### Computed electron affinity and ionisation energy of selected films with (11-20) faces that contain tin

Calculations with PBEsol in GPAW were carried out for 16 films with (11-20) faces that contain tin, and the resulting electron affinity and ionisation energy are collected below.

```
crystal           crystal structure             film  electron affinity (eV)  ionisation energy (eV)
GeSn2C(11-20)                   R3m            7.8 Å                    4.14                    4.29
Ge2Sn3C(11-20)                 P3m1            8.1 Å                    4.28                    4.37
GeSnPbC(11-20)                 P3m1            4.0 Å                    3.98                    4.42
GeSn2Pb(11-20)                 P3m1            4.5 Å                    4.35                    4.42
Si2GeSnC2(11-20)               P3m1            7.0 Å                    4.31                    4.43
Sn2PbS3(11-20)                P-3m1            8.2 Å                    3.61                    4.45
GeSnTeSe(11-20)                 R3m            6.3 Å                    4.22                    4.54
SnPbTe2(11-20)                 R-3m            4.5 Å                    3.74                    4.54
Si3GeSn2(11-20)                P3m1  8.3 Å, H-capped                    3.45                    4.59
SnPbTeSe(11-20)                 R3m            8.7 Å                    3.90                    4.61
SiGe3Sn2(11-20)                P3m1  6.3 Å, H-capped                    3.51                    4.65
Sn2TeSe(11-20)                 R-3m            4.3 Å                    3.76                    4.77
SiGe2Sn(11-20)                 P3m1  6.2 Å, H-capped                    3.22                    5.00
CdSnP2(11-20)                  P3m1            4.1 Å                    4.05                    5.57
MgSnN2(11-20)                  P3m1            3.4 Å                    4.32                    5.59
SrMoSnO6(11-20)                P312           10.7 Å                    5.39                    6.95
```

The ionisation energy and the electron affinity do not appear to be related in any clear way here. The 4 crystals that contain silicon have a mean electron affinity of 3.62 eV, the others one of 4.14 eV. The electron affinity is largest for SrMoSnO6(11-20), with 5.39 eV, and smallest for SiGe2Sn(11-20), with 3.22 eV.